**Crystals of space group I-43m compared by density, lattice parameter a and band gap**

Using PBE in the unnamed plane-wave code, density, lattice parameter a and band gap were calculated for 7 crystals of space group I-43m, and the table gives the results. The column of mean atomic mass follows from the formula alone.

\begin{tabular}{lrrrr}
\hline
crystal & mean atomic mass (u) & density (g/cm³) & a (Å) & band gap (eV) \\
\hline
Na3NbSe4 & 59.72 & 3.7 & 7.511 & 1.3 \\
Na3TaSe4 & 70.73 & 4.4 & 7.527 & 1.6 \\
Na3PSe4 & 51.98 & 3.4 & 7.385 & 1.1 \\
Na3SbSe4 & 63.33 & 3.9 & 7.567 & 1.0 \\
Cr & 52.00 & 7.3 & 8.832 & 0.0 \\
Co & 58.93 & 8.8 & 8.632 & 0.0 \\
Na3SbS4 & 39.87 & 2.8 & 7.254 & 1.9 \\
\hline
\end{tabular}

A mean band gap of 1.2 eV belongs to the 4 crystals that contain selenium. For the remaining crystals it is 0.6 eV. As a rule, a larger lattice parameter a goes with a smaller band gap in this table. Compare Na3TaSe4 with Na3PSe4: Na3TaSe4 has the larger lattice parameter a, 7.527 Å against 7.385 Å, and still its band gap (1.6 eV) is larger than that of Na3PSe4 (1.1 eV).